So far, 18 crystals of four elements have been calculated with LDA in VASP, and their effective hole mass and minimum direct gap are listed in the table. The crystal structures used here had been relaxed beforehand with r2SCAN. The mean atomic mass is not a calculated result but follows from the formula.

| crystal | hole mass (mₑ) | minimum direct gap (eV) | mean atomic mass (u) |
|---|---|---|---|
| LuYAl2O6 (Imm2) | 1.0 | 4.39 | 41 |
| KScZr2O6 (Amm2) | 1.8 | 3.60 | 36 |
| Li2TaNbO6 (R3) | 2.1 | 3.53 | 38 |
| BaZr2PbO6 (I-42m) | 1.2 | 3.32 | 62 |
| Ba2CdGe2O7 (P-42_1m) | 2.9 | 2.96 | 54 |
| LaAl2BiO6 (R32) | 1.8 | 2.77 | 50 |
| Ca2SiGeO6 (Fm-3m) | 0.9 | 2.12 | 28 |
| LuYIn2O6 (Imm2) | 1.3 | 2.10 | 59 |
| BaSrTi2O6 (Pmm2) | 1.2 | 2.02 | 42 |
| BaSrAs2O6 (Cm) | 1.0 | 1.86 | 47 |
| Cs2SnPbF6 (P4/mmm) | 0.3 | 1.80 | 71 |
| BaYSe2F (P4/mmm) | 0.4 | 1.65 | 81 |
| TiSi2GeO8 (Immm) | 1.5 | 1.48 | 25 |
| Zn5TeSe3S (Imm2) | 0.2 | 0.87 | 72 |
| ZnGa2SnN4 (I-42m) | 0.2 | 0.75 | 47 |
| CaInAsO (P6_3mc) | 0.2 | 0.70 | 61 |
| SrTiBi2O6 (R32) | 0.6 | 0.64 | 65 |
| ZnCd2Te2Se (Imm2) | 0.1 | 0.35 | 104 |

- At 2.9 mₑ, the effective hole mass of Ba2CdGe2O7 is the largest in the set, while ZnCd2Te2Se comes lowest with 0.1 mₑ.
- In general, the effective hole mass is larger where the minimum direct gap is larger, with some exceptions.
- For Ca2SiGeO6 and TiSi2GeO8, things go the other way: Ca2SiGeO6 leads in minimum direct gap with 2.12 eV against 1.48 eV, but its effective hole mass is smaller, at 0.9 mₑ compared with 1.5 mₑ.
- Of the crystals listed, 13 contain oxygen. Their mean effective hole mass is 1.3 mₑ, while the remaining ones average 0.2 mₑ.